We ran PBEsol calculations in VASP 6.6.1 for 9 crystals of space group I-4. The table shows the resulting volume per atom and minimum direct gap. The mean atomic mass follows directly from each formula.

| crystal | volume per atom (Å³) | minimum direct gap (eV) | mean atomic mass (u) |
|---|---|---|---|
| SnC5N8 | 8.7 | 1.2 | 20.8 |
| ZrHfTiSiO8 | 10.1 | 3.4 | 39.5 |
| HfGe5N8 | 11.9 | 1.5 | 46.7 |
| AlCu2BS4 | 15.9 | 1.8 | 36.6 |
| ZrHfTiSiS8 | 18.7 | 0.6 | 50.2 |
| Al2CuAuS4 | 19.2 | 1.2 | 55.3 |
| ZrHfTiSiSe8 | 21.9 | 0.2 | 81.5 |
| Si4Ge5Sn | 22.5 | 1.1 | 59.4 |
| Cd2SiSnP4 | 23.0 | 1.2 | 61.9 |

The largest minimum direct gap in the table belongs to ZrHfTiSiO8, at 3.4 eV. The smallest belongs to ZrHfTiSiSe8, at 0.2 eV. Crystals with a higher mean atomic mass mostly have a smaller minimum direct gap. Compare Cd2SiSnP4 (mean atomic mass 61.9 u, minimum direct gap 1.2 eV) with ZrHfTiSiS8 (mean atomic mass 50.2 u, minimum direct gap 0.6 eV). Here the crystal with the higher mean atomic mass has the larger minimum direct gap. One element moves down its group in ZrHfTiSiO8 3.4 eV, ZrHfTiSiS8 0.6 eV, ZrHfTiSiSe8 0.2 eV. Each step lowers the minimum direct gap.